For 15 films that contain selenium, the band gap and electron affinity were calculated with VASP at the r2SCAN level. The results are given in the table.

| crystal | crystal structure | film | band gap (eV) | electron affinity (eV) |
|---|---|---|---|---|
| BiSeI(010) | Pnma | 4.2 Å | 2.38 | 3.957 |
| MgSe(11-20) | wurtzite | 10.6 Å | 3.48 | 3.036 |
| AlCdAsSe(11-20) | R3m | 8.2 Å | 2.08 | 3.777 |
| Na2Se(110) | antifluorite | 14.5 Å | 2.55 | 2.245 |
| MgZnSeS(11-20) | R3m | 4.0 Å | 3.54 | 3.015 |
| BiAsSe(110) | Pnma | 7.0 Å | 0.50 | 4.319 |
| ZnAlAsSe(11-20) | R3m | 6.0 Å | 1.35 | 4.393 |
| Ag2HgGeSe4(100) | I-42m | 8.8 Å | 0.66 | 5.169 |
| Cd5TeSe2S2(100) | I-4m2 | 8.6 Å | 1.53 | 4.124 |
| CdSe(10-10) | wurtzite | 3.7 Å | 2.12 | 3.709 |
| Rb2Se(110) | antifluorite | 17.2 Å | 1.99 | 1.488 |
| Sc2GeTe3Se(010) | Imm2 | 8.7 Å | 0.45 | 4.154 |
| MgZn3CdSe5(100) | Imm2 | 6.1 Å | 2.12 | 3.724 |
| PbSe(001) | rock salt | 9.3 Å | 1.07 | 3.558 |
| Pb3Se2S(001) | Immm | 19.2 Å | 0.52 | 4.088 |

The band gap and the electron affinity are found to change in opposite directions in most cases. A departure from this tendency is seen for BiSeI(010) and Rb2Se(110). Although the band gap of BiSeI(010) (2.38 eV) is larger than that of Rb2Se(110) (1.99 eV), its electron affinity is larger, at 3.957 eV against 1.488 eV.

For AlCdAsSe(11-20) relative to PbSe(001), too, the tendency is not observed. With 2.08 eV against 1.07 eV, the band gap of AlCdAsSe(11-20) is larger, whereas its electron affinity of 3.777 eV is larger than the value of 3.558 eV found for PbSe(001). The extremes of the electron affinity are given by Ag2HgGeSe4(100) with 5.169 eV at the upper end and by Rb2Se(110) with 1.488 eV at the lower end.